# Computed density, volume per atom and formation energy across crystals of space group Pmm2 that contain sulfur

For 14 crystals of space group Pmm2 that contain sulfur, we calculated density, volume per atom and formation energy with PBEsol, using VASP 6.6.1. The results are given in the following table. Unlike the other columns, the mean atomic mass is taken from the formula and not from the calculations.

```
crystal      mean atomic mass (u)  density (g/cm³)  volume per atom (Å³)  formation energy (eV/atom)
CaS3                         34.1              2.7                20.771                      -0.909
CaGeCS                       39.2              3.4                19.344                      -0.098
MnBeSeS                      43.7              3.9                18.840                      -0.570
Zr2HfGeS8                    57.5              4.9                19.453                      -0.982
Ti2InTlS6                    60.7              4.5                22.567                      -0.746
Sc2ZrAs2SeS                  63.1              4.9                21.292                      -1.320
Zr2ZnPbS6                    64.7              4.1                26.132                      -1.013
Ta3SbS10                     70.4              4.6                25.571                      -0.436
Ta2S5                        74.6              5.6                22.040                      -0.637
Zn3SnTeSe2S                  79.1              6.3                20.758                      -0.340
BaNiTeS                      88.9              6.0                24.682                      -1.032
Cd3HgTe3S                   119.1              6.2                31.789                      -0.334
SnPb3Se2S2                  120.3              7.5                26.730                      -0.513
Hg4TeSeS2                   134.1              7.8                28.515                      -0.154
```

- There is a general tendency for the mean atomic mass to be higher in crystals whose volume per atom is larger.
- Not every pair follows the rule. For Ti2InTlS6 the volume per atom is 22.567 Å³ and for Zn3SnTeSe2S it is 20.758 Å³, yet the mean atomic mass of Ti2InTlS6 (60.7 u) is lower than that of Zn3SnTeSe2S (79.1 u).
- The same kind of deviation is seen between CaS3 and MnBeSeS. The volume per atom of CaS3 is larger than that of MnBeSeS (20.771 Å³ and 18.840 Å³), and yet the mean atomic mass of CaS3 is lower, at 34.1 u against 43.7 u.
- Among these crystals, Cd3HgTe3S has the largest volume per atom (31.789 Å³), while MnBeSeS has the smallest (18.840 Å³).
- A similar volume per atom does not imply a similar mean atomic mass here. For CaS3 the volume per atom is 20.771 Å³ and the mean atomic mass 34.1 u, for Zn3SnTeSe2S the volume per atom is 20.758 Å³ and the mean atomic mass 79.1 u.